For 8 crystals that contain tantalum, the Young's modulus, elastic constant C44 and volume per atom were calculated with PET-OMat-S using UPET, and the results are collected below. These results do not establish that every crystal listed can be made. Some exist only as computed structures.

| crystal | structure | Young's modulus (GPa) | C44 (GPa) | volume per atom (Å³) |
|---|---|---|---|---|
| TaNiSi2 | I4/mmm | 109.21 | 33 | 13.633 |
| TaCo6W | P-6m2 | 318.06 | 109 | 11.750 |
| TaNbGe | I4/mmm | 92.90 | 27 | 17.565 |
| TaNb3Mo2C3 | P3m1 | 269.36 | 78 | 13.654 |
| TaNbN2 | P-3m1 | 463.12 | 208 | 11.018 |
| TiTa3N2 | P3m1 | 239.59 | 89 | 13.227 |
| Li2TaPO6 | P4/m | 314.36 | 103 | 9.695 |
| TaGaCu4O8 | I-4m2 | 87.42 | 26 | 12.144 |

The highest Young's modulus in the table belongs to TaNbN2 (463.12 GPa), the lowest Young's modulus to TaGaCu4O8 (87.42 GPa). A higher Young's modulus mostly goes with a higher elastic constant C44, though not in every case. TaNb3Mo2C3 runs against this trend: its Young's modulus is higher than that of TiTa3N2 (269.36 GPa against 239.59 GPa), yet its elastic constant C44 is lower (78 GPa against 89 GPa).